Data for crystals that contain manganese: mean nearest-neighbour distance, density and net spin moment per atom

Below are 9 crystals that contain manganese with their mean nearest-neighbour distance, density and net spin moment per atom. All values are calculated, with PBEsol in VASP 6.6.1.

| crystal | mean nearest-neighbour distance (Å) | density (g/cm³) | net moment per atom (μB) |
|---|---|---|---|
| MnFeCo (P3m1) | 2.401 | 9.4 | 0.1 |
| Mn3Ge (Pm-3n) | 2.301 | 8.8 | 0.6 |
| MnSe2 (Pa-3) | 2.399 | 7.3 | 0.3 |
| Mn2CoO3 (P-3m1) | 2.118 | 6.2 | 1.9 |
| SrMn7O12 (Im-3) | 1.965 | 5.5 | 1.3 |
| MnCoS2 (R-3m) | 2.347 | 5.5 | 1.1 |
| MnCuSO (Cm) | 2.030 | 5.4 | 0.0 |
| MnBeSe2 (P-4m2) | 2.317 | 4.5 | 1.2 |
| Mg3MnO4 (Pm-3m) | 2.131 | 4.1 | 0.0 |

I would point to Mn2CoO3 and Mg3MnO4, whose mean nearest-neighbour distance is 2.118 Å and 2.131 Å, nearly the same, while the net spin moment per atom is 1.9 μB for Mn2CoO3 and 0.0 μB for Mg3MnO4. I see no clear relation between the mean nearest-neighbour distance and the net spin moment per atom in this table.